Table of effective hole mass, band gap and effective electron mass for crystals of space group P3m1

The table below lists the effective hole mass, band gap and effective electron mass of 7 crystals of space group P3m1, calculated with optB88-vdW in SIESTA. The structures used here come from an earlier relaxation with PBE+D3(BJ). Keep in mind that the mean atomic mass comes straight from the formula, not from the calculations. Calculations of this kind do not show whether all of these crystals can actually be made, and some of them exist only on paper.

| crystal | hole mass (mₑ) | mean atomic mass (u) | band gap (eV) | electron mass (mₑ) |
|---|---|---|---|---|
| W2TeSe3 | 0.916 | 122.0 | 0.74 | 0.5 |
| Sn5Se3S7 | 0.581 | 70.3 | 0.55 | 0.3 |
| SiGeN2 | 0.536 | 32.2 | 1.53 | 0.5 |
| AlGaSeS | 0.400 | 51.9 | 1.30 | 0.6 |
| Al4TeSeS2 | 0.321 | 47.3 | 0.51 | 0.6 |
| Hf2SeS3 | 0.299 | 88.7 | 0.53 | 0.5 |
| Ga4TeSeS2 | 0.255 | 68.7 | 0.30 | 0.1 |

The band gap ranges from 0.30 eV for Ga4TeSeS2 up to 1.53 eV for SiGeN2. A larger effective hole mass tends to come with a larger band gap in this table. W2TeSe3 and SiGeN2 go against this: W2TeSe3 has an effective hole mass of 0.916 mₑ and SiGeN2 one of 0.536 mₑ, but the band gap is 0.74 eV for W2TeSe3 and 1.53 eV for SiGeN2, so that of W2TeSe3 is smaller. The same break in the trend shows up for Sn5Se3S7 and AlGaSeS. Although Sn5Se3S7 has the larger effective hole mass of the two (0.581 mₑ versus 0.400 mₑ), its band gap (0.55 eV) is smaller than that of AlGaSeS (1.30 eV). For the 3 crystals that contain tellurium, the mean band gap is 0.52 eV, while the other crystals average 0.98 eV.